### Crystals of space group P-3m1: mean nearest-neighbour distance, density and formation energy

Calculated values of mean nearest-neighbour distance, density and formation energy for 10 crystals of space group P-3m1 follow. Method: LDA. Program: SIESTA. The mean atomic mass requires no calculation beyond the formula.

| crystal | mean nearest-neighbour distance (Å) | mean atomic mass (u) | density (g/cm³) | formation energy (eV/atom) |
|---|---|---|---|---|
| PdReTe4 | 2.68 | 133.84 | 9.14 | 0.109 |
| As3Se2S | 2.72 | 69.13 | 5.61 | 0.030 |
| CuAg5Sn6 | 2.72 | 109.60 | 8.61 | 0.028 |
| Sb3Se2S | 2.90 | 92.55 | 6.30 | -0.128 |
| Bi3Se2S | 2.97 | 136.16 | 8.62 | -0.253 |
| InAgI4 | 2.97 | 121.71 | 6.35 | -0.719 |
| MgPb2S3 | 2.81 | 89.15 | 6.52 | -0.958 |
| Mg2Sc2Te2S3 | 2.53 | 54.43 | 3.66 | -1.321 |
| ZrMoN2 | 2.20 | 53.80 | 8.32 | -1.471 |
| YAl5N6 | 2.07 | 25.65 | 4.68 | -1.744 |

PdReTe4 has the highest formation energy in the table (0.109 eV/atom), and YAl5N6 has the lowest formation energy (-1.744 eV/atom). Where the mean atomic mass is higher, the formation energy is usually higher too.

One case against the trend: for InAgI4 the mean atomic mass is 121.71 u and the formation energy is -0.719 eV/atom, for As3Se2S the mean atomic mass is 69.13 u and the formation energy is 0.030 eV/atom. The higher mean atomic mass here comes with the lower formation energy. Bi3Se2S and CuAg5Sn6 also go against the tendency. The mean atomic mass of Bi3Se2S is higher (136.16 u vs. 109.60 u), but its formation energy (-0.253 eV/atom) is lower than that of CuAg5Sn6 (0.028 eV/atom). Down the group, in the series As3Se2S 0.030 eV/atom, Sb3Se2S -0.128 eV/atom, Bi3Se2S -0.253 eV/atom, the formation energy decreases step by step. The 3 crystals that contain selenium have a mean formation energy of -0.117 eV/atom, the others one of -0.868 eV/atom.